# A comparison of net spin moment per atom and density of states near the Fermi level in crystals that contain nickel

The table below lists the net spin moment per atom and density of states near the Fermi level of 9 crystals that contain nickel. All values were calculated with optB88-vdW in VASP. A separate method, PBEsol, was used to relax the crystal structures before these calculations were made.

```
crystal      structure  net moment per atom (μB)  DOS within 0.2 eV of the Fermi level (states/eV per atom)
Fe4CoNiPt2          Cm                     1.671                                                      0.882
FeNi            P4/mmm                     1.560                                                      0.642
FeCoNiPt          Pmmm                     1.359                                                      0.684
Fe2CoNi2Pt3       Pmmm                     1.252                                                      0.683
MnCoNi2           P2/m                     1.186                                                      1.362
Mn2Ni4AuSi        R-3m                     0.960                                                      0.688
Co2Ni3Pt3         P4mm                     0.821                                                      1.452
CoNi2Cu           P2/m                     0.646                                                      1.300
Ni3Pd2Pt3         P4mm                     0.390                                                      1.547
```

Ni3Pd2Pt3 has the highest density of states near the Fermi level in the table (1.547 states/eV per atom), while the lowest density of states near the Fermi level belongs to FeNi (0.642 states/eV per atom). As a rough trend, the density of states near the Fermi level is lower for crystals whose net spin moment per atom is larger.

Fe4CoNiPt2 departs from this tendency: its net spin moment per atom is larger than that of Fe2CoNi2Pt3 (1.671 μB against 1.252 μB), yet its density of states near the Fermi level is higher (0.882 states/eV per atom against 0.683 states/eV per atom). The mean density of states near the Fermi level is 0.723 states/eV per atom for the 4 crystals that contain iron and 1.270 states/eV per atom for the others.

It should be kept in mind that these calculations cannot tell whether every one of these crystals can be made. Some of them exist only on paper.